The table covers 6 point defects in crystals that contain oxygen. Their maximum gap near the Fermi level and substitution energy were obtained from calculations with PW91 in SIESTA 5.4.2.

```
crystal,crystal structure,defect,max. gap near the Fermi level (eV),substitution energy (eV)
Zn2SiO4,I-42d,"In-doped, cell of 28 atoms",2.130,6.544
ZrHf2TiO8,Pmm2,"N-doped, cell of 24 atoms",1.819,4.905
Ba2ZrTiO6,Fm-3m,"Pb-doped, cell of 40 atoms",2.288,4.470
Na2CaOF2,P4/mmm,"Cd-doped, cell of 24 atoms",1.755,2.440
Cd2As2O7,C2/m,"Cl-doped, cell of 33 atoms",1.163,1.053
WMoO6,P4mm,"Nb-doped, cell of 32 atoms",0.418,-0.956
```

Where the substitution energy is higher, the maximum gap near the Fermi level is usually larger too. The trend does not hold for In-doped Zn2SiO4 compared with Pb-doped Ba2ZrTiO6. With a substitution energy of 6.544 eV against 4.470 eV, In-doped Zn2SiO4 still has the smaller maximum gap near the Fermi level, 2.130 eV against 2.288 eV. The maximum gap near the Fermi level ranges from 0.418 eV for Nb-doped WMoO6 to 2.288 eV for Pb-doped Ba2ZrTiO6.

The defects are neutral, and their energies are for atoms exchanged with the pure elements.